### A table of minimum direct gap, ionisation energy and electron affinity for films that contain oxygen

Each row of the table is one of 9 films that contain oxygen. The minimum direct gap, ionisation energy and electron affinity are given for each. The calculations used rSCAN and were run in VASP. All structures had already been relaxed with PBEsol. The calculations here used those structures.

| crystal | crystal structure | film | minimum direct gap (eV) | ionisation energy (eV) | electron affinity (eV) |
|---|---|---|---|---|---|
| Al2O3(0001) | R-3c | 6.5 Å | 5.9 | 7.4 | 1.57 |
| Sc2O3(0001) | P-3m1 | 22.2 Å | 4.6 | 7.2 | 3.15 |
| TiO2(001) | Pnma | 18.1 Å | 3.1 | 7.0 | 3.95 |
| YNbO4(100) | P2_1 | 5.1 Å | 3.2 | 7.1 | 4.00 |
| HfWO4(100) | P2_1 | 9.8 Å | 0.5 | 4.8 | 4.36 |
| V2Cd2O7(110) | C2/m | 10.9 Å | 3.1 | 7.6 | 4.61 |
| TaVO5(010) | P2_1/m | 7.4 Å | 2.0 | 7.0 | 5.05 |
| TaNO(001) | P2_1/c | 10.2 Å | 2.1 | 7.2 | 5.12 |
| GeO2(100) | rutile | 11.1 Å | 2.7 | 8.9 | 6.22 |

A rough rule holds in this set. A larger minimum direct gap tends to come with a smaller electron affinity. Treat it as a tendency only. The trend does not hold for every pair. Compare GeO2(100) with HfWO4(100). The minimum direct gap of GeO2(100) is 2.7 eV, that of HfWO4(100) is 0.5 eV. But the electron affinity of GeO2(100) is larger, at 6.22 eV against 4.36 eV. For Al2O3(0001) the minimum direct gap is 5.9 eV. No crystal in the table goes above that. For HfWO4(100) it is 0.5 eV, and none goes below.